Below are minimum direct gap, density and lattice parameter a of 12 crystals of space group Fm-3m. None of the values is measured. They were computed in SIESTA with vdW-DF. Mean atomic mass is derived from the formula. It is not an output of the calculations.

| crystal | minimum direct gap (eV) | mean atomic mass (u) | density (g/cm³) | a (Å) |
|---|---|---|---|---|
| Mg2ZrTiO6 | 1.2 | 28.4 | 3.68 | 8.003 |
| Ba3WO6 | 2.6 | 69.2 | 6.24 | 9.032 |
| Rb2SnBr6 | 0.8 | 85.5 | 3.97 | 10.874 |
| Cs2NiF6 | 1.7 | 48.7 | 4.09 | 8.928 |
| Rb2TeBr6 | 2.1 | 86.4 | 3.91 | 10.976 |
| Sr2ZrTiO6 | 2.4 | 41.0 | 4.98 | 8.182 |
| Rb2SiF6 | 7.2 | 34.8 | 3.40 | 8.490 |
| Rb2PdBr6 | 0.3 | 84.1 | 4.23 | 10.591 |
| Cs2PdF6 | 2.1 | 54.0 | 4.38 | 9.038 |
| Ca2ZrTiO6 | 2.4 | 31.5 | 3.96 | 8.086 |
| Ba3WS6 | 0.2 | 78.8 | 4.27 | 10.699 |
| Cs2PtF6 | 2.6 | 63.9 | 5.17 | 9.039 |

Sorting by mean atomic mass roughly sorts by lattice parameter a too. The crystals with a higher mean atomic mass mostly show a larger lattice parameter a. The trend fails for Ba3WO6 and Cs2PdF6. By mean atomic mass, Ba3WO6 is ahead: 69.2 u against 54.0 u. By lattice parameter a, the result is smaller for Ba3WO6: 9.032 Å against 9.038 Å.

Of the crystals listed, 3 contain bromine. On average, their lattice parameter a is 10.814 Å. For the others it is 8.833 Å. Down one group: Mg2ZrTiO6 8.003 Å, Ca2ZrTiO6 8.086 Å, Sr2ZrTiO6 8.182 Å. The lattice parameter a rises at each step. For lattice parameter a, Rb2TeBr6 leads with 10.976 Å. Mg2ZrTiO6 comes last with 8.003 Å.